**Bulk modulus, lattice parameter a and shear modulus in a set of crystals of space group Pmmm that contain tungsten**

We calculated the bulk modulus, lattice parameter a and shear modulus of 6 crystals of space group Pmmm that contain tungsten with SevenNet-l3i5, using SevenNet 0.13.0. The table shows the results.

\begin{tabular}{lrrr}
\hline
crystal & bulk modulus (GPa) & a (Å) & shear modulus (GPa) \\
\hline
CoNiIrW & 275 & 3.58 & 97.48 \\
TaW3Si8 & 213 & 3.22 & 96.79 \\
HfTi2WO8 & 203 & 3.15 & 82.04 \\
Ir2RuWO8 & 236 & 3.20 & 80.80 \\
ZrTi2WO8 & 201 & 3.16 & 77.65 \\
HfRu2W & 207 & 3.11 & 21.15 \\
\hline
\end{tabular}

CoNiIrW has the largest lattice parameter a in the table, 3.58 Å, and HfRu2W has the smallest, 3.11 Å. As a tendency, the shear modulus increases with the lattice parameter a, so crystals with a larger lattice parameter a mostly show a higher shear modulus. Ir2RuWO8 goes against this tendency: its lattice parameter a is larger than that of HfTi2WO8 (3.20 Å against 3.15 Å), yet its shear modulus is lower (80.80 GPa against 82.04 GPa).